Films that contain molybdenum: work function and density of states near the Fermi level

For 10 films that contain molybdenum we have calculated the work function and density of states near the Fermi level with r2SCAN, using VASP 6.6.1, and the results are collected in the following table. All crystal structures had first been relaxed with PBEsol, and the calculations were then carried out on those structures.

| crystal | crystal structure | film | work function (eV) | DOS within 0.2 eV of the Fermi level (states/eV per atom) |
|---|---|---|---|---|
| MoP(11-20) | P6_3/mmc | 8.0 Å | 4.455 | 0.73 |
| NiMo(110) | – | 11 Å, Ni at the surface | 4.274 | 0.93 |
| NbWMoSi6(100) | Fmm2 | 9.1 Å | 4.097 | 0.51 |
| Mo2As2O(0001) | R-3m | 6.3 Å | 4.844 | 0.96 |
| TiMoN2(11-20) | P-6m2 | 3.5 Å | 3.663 | 0.50 |
| TaCo2Mo(110) | Pmmm | 6.5 Å | 4.854 | 1.17 |
| Ni3Mo(100) | Pmmn | 4.2 Å | 5.056 | 0.78 |
| NbMo2(010) | Fmmm | 9.0 Å | 4.488 | 0.73 |
| NbWMo2(001) | – | 10 Å, Nb at the surface | 3.602 | 0.62 |
| TiMo2(001) | Fmmm | 6.6 Å | 4.831 | 1.09 |

The work function is largest for Ni3Mo(100), where it reaches 5.056 eV, and smallest for NbWMo2(001), where it comes to 3.602 eV. In most cases, a crystal with a higher density of states near the Fermi level also has a larger work function, though this should be read as a tendency rather than a strict rule.

The tendency does not hold for TiMo2(001) and Ni3Mo(100). With a higher density of states near the Fermi level (1.09 states/eV per atom against 0.78 states/eV per atom), TiMo2(001) still has a smaller work function (4.831 eV against 5.056 eV). The crystals NiMo(110) and NbMo2(010) also go against the tendency. With 0.93 states/eV per atom against 0.73 states/eV per atom, NiMo(110) has the higher density of states near the Fermi level of the two, but its work function (4.274 eV) is smaller than the 4.488 eV of NbMo2(010).